Minimum direct gap and effective electron mass for crystals that contain indium

The minimum direct gap and effective electron mass of 16 crystals that contain indium in this table come from MS2 calculations in VASP.

| crystal | structure | minimum direct gap (eV) | electron mass (mₑ) |
|---|---|---|---|
| In4SbP3 | P-43m | 0.33 | 0.038 |
| GaInCdO4 | R3m | 0.86 | 0.161 |
| InAlN2 | R3m | 0.86 | 0.131 |
| ScInN2 | P4/mmm | 1.03 | 0.108 |
| In3I2Br | P-6m2 | 1.05 | 0.392 |
| Y2ScInN4 | I-4m2 | 1.10 | 0.331 |
| ScInN2 | R3m | 1.26 | 0.180 |
| In2O3 | R-3c | 1.40 | 0.161 |
| GaInP2 | P-4m2 | 1.46 | 0.108 |
| YScInN3 | Imm2 | 1.85 | 0.406 |
| Y2GaInN4 | I-4m2 | 1.90 | 0.216 |
| YAlInN3 | C2/m | 1.97 | 0.170 |
| Sc3AlInN5 | R3m | 1.97 | 0.482 |
| AlInP2 | P3m1 | 2.05 | 0.373 |
| K2InBO4 | F-43m | 2.36 | 0.398 |
| Sc2AlInO6 | R3 | 4.22 | 0.477 |

Of all crystals here, Sc3AlInN5 has the largest effective electron mass and In4SbP3 the smallest. Where the minimum direct gap is larger, the effective electron mass is usually larger too.

An exception: YAlInN3 has a larger minimum direct gap than In3I2Br (1.97 eV against 1.05 eV), while its effective electron mass is smaller (0.170 mₑ against 0.392 mₑ). ScInN2 (P4/mmm) and In3I2Br have nearly the same minimum direct gap, 1.03 eV and 1.05 eV, but their effective electron mass differs clearly: 0.108 mₑ against 0.392 mₑ.